## Calculated Young's modulus, bulk modulus and minimum optical phonon frequency of crystals of three elements

Below are 15 crystals of three elements. Their Young's modulus, bulk modulus and minimum optical phonon frequency were calculated using SevenNet-0 as implemented in SevenNet 0.13.0.

| crystal | Young's modulus (GPa) | bulk modulus (GPa) | min. optical phonon at Γ (cm⁻¹) |
|---|---|---|---|
| Li5In3O4 (C2/m) | 50.8 | 43.8 | -175 |
| Mn5CoSi6 (Immm) | 167.6 | 204.2 | 36 |
| TiSnSe4 (Imma) | 30.2 | 27.3 | 36 |
| Ag3AsO3 (R3c) | 51.6 | 64.8 | 39 |
| ThCu2H2 (P6/mmm) | 90.5 | 125.9 | 40 |
| NbAsP (Cm) | 98.1 | 119.4 | 45 |
| AlCuO2 (R3m) | 98.5 | 125.1 | 67 |
| ZrHf3O8 (P2/m) | 233.3 | 191.8 | 72 |
| WMoSi4 (Cmmm) | 165.8 | 212.7 | 80 |
| MgGeO3 (Cm) | 116.7 | 93.4 | 90 |
| YTaO4 (P2_1) | 190.5 | 158.4 | 91 |
| Ca6ZrO8 (Fm-3m) | 147.3 | 97.9 | 109 |
| GdYN2 (P4/mmm) | 213.2 | 147.9 | 132 |
| HfNiSi (half-Heusler) | 123.0 | 152.2 | 174 |
| TiWC (P3m1) | 247.6 | 224.1 | 188 |

At the top end, TiWC reaches a minimum optical phonon frequency of 188 cm⁻¹, and at the bottom end Li5In3O4 has -175 cm⁻¹. In most cases a crystal with a higher minimum optical phonon frequency also has a higher Young's modulus. Compare HfNiSi and ZrHf3O8: 174 cm⁻¹ against 72 cm⁻¹ for the minimum optical phonon frequency, but 123.0 GPa against 233.3 GPa for the Young's modulus, so the Young's modulus of HfNiSi is lower despite its higher minimum optical phonon frequency.

A negative frequency in this table marks an imaginary phonon mode, and a structure with one is not stable in this form.